Crystals of three elements compared by density of states near the Fermi level and degree of spin polarisation near the Fermi level

We calculate the density of states near the Fermi level and degree of spin polarisation near the Fermi level of 7 crystals of three elements with revTPSS in VASP and collect the values in the table below. We take the crystal structures from an earlier relaxation with r2SCAN. The formula alone fixes the mean atomic mass, so it is not a calculated result.

```
crystal            mean atomic mass (u)  DOS within 0.2 eV of the Fermi level (states/eV per atom)  degree of spin polarisation (%)
CuRu2Sn (Heusler)                  96.1                                                      1.212                             32.0
Fe3Co2Pt (P-3m1)                   80.1                                                      1.096                             72.5
MnCoPd6 (P4/mmm)                   94.0                                                      0.908                             24.6
Fe2NiPt (Pmmm)                     91.4                                                      0.637                             50.6
NbVO4 (Cmmm)                       34.6                                                      0.515                             93.0
MnPtSn (P4_2/mmc)                 122.9                                                      0.436                             14.1
La2NiO4 (I4/mmm)                   57.2                                                      0.216                             60.8
```

The degree of spin polarisation near the Fermi level and the mean atomic mass largely move in opposite directions. CuRu2Sn and MnCoPd6 go against this tendency: CuRu2Sn has the higher degree of spin polarisation near the Fermi level (32.0 % against 24.6 %), yet its mean atomic mass is higher (96.1 u against 94.0 u).